Each row of the table below is one of 7 crystals of space group P4/mbm that contain carbon. The columns give the lattice parameter c and maximum atomic spin moment, which we calculated with PBE in VASP 6.6.1.

\begin{tabular}{lrr}
\hline
crystal & c (Å) & max. spin moment of an atom (μB) \\
\hline
Ta2FeC2 & 3.05 & 1.73 \\
CeB2C2 & 3.77 & 0.59 \\
Nb2CoC2 & 3.24 & 0.22 \\
NiW2C2 & 2.88 & 0.00 \\
GaNi5Hg2C2 & 2.75 & 0.00 \\
In2NiIr5C2 & 2.82 & 0.00 \\
CrMo2C2 & 2.94 & 0.00 \\
\hline
\end{tabular}

When we sorted the crystals by lattice parameter c, the maximum atomic spin moment mostly rose along with it: where the lattice parameter c was larger, the maximum atomic spin moment was usually larger too. The trend breaks for CeB2C2 and Ta2FeC2. Although the lattice parameter c of CeB2C2 is larger (3.77 Å, compared with 3.05 Å for Ta2FeC2), the maximum atomic spin moment of CeB2C2 is smaller (0.59 μB, compared with 1.73 μB). Of all the crystals, CeB2C2 had the largest lattice parameter c (3.77 Å), while GaNi5Hg2C2 had the smallest (2.75 Å). Among the crystals, 3 contain nickel. Their mean lattice parameter c was 2.82 Å, while the others had a mean lattice parameter c of 3.25 Å.